Crystals that contain yttrium and their computed elastic constants C44

The values of elastic constants C44 below were calculated, not measured. They cover 12 crystals that contain yttrium and were obtained with r2SCAN in the unnamed plane-wave code. Unlike the other columns, the mean atomic mass follows from the formula and was not calculated.

\begin{tabular}{lrrr}
\hline
crystal & structure & mean atomic mass (u) & C44 (GPa) \\
\hline
YTe & rock salt & 108 & 10.39 \\
La3YN & Pm-3m & 104 & 34.51 \\
YIn & CsCl type & 102 & 48.61 \\
YAs & rock salt & 82 & 45.33 \\
Y3MgN & Pm-3m & 61 & 59.13 \\
Y3InN4 & I4/mmm & 55 & 120.83 \\
Y2Sc2Si3 & P-6m2 & 50 & 29.68 \\
Y2ScInN4 & R-3m & 49 & 97.13 \\
Y3AlN4 & R-3m & 44 & 111.44 \\
YAlO3 & R32 & 33 & 77.92 \\
YAlO3 & cubic perovskite & 33 & 164.59 \\
YB2C2 & P4/mbm & 27 & 91.68 \\
\hline
\end{tabular}

Crystals with a higher mean atomic mass mostly have a lower elastic constant C44. One exception involves Y3InN4 and YAlO3 (R32). Of the two, Y3InN4 has the higher mean atomic mass, 55 u to 33 u. Its elastic constant C44, at 120.83 GPa, is higher than the 77.92 GPa of YAlO3 (R32). For the elastic constant C44, YTe marks the low end of the table and YAlO3 (cubic perovskite) the high end.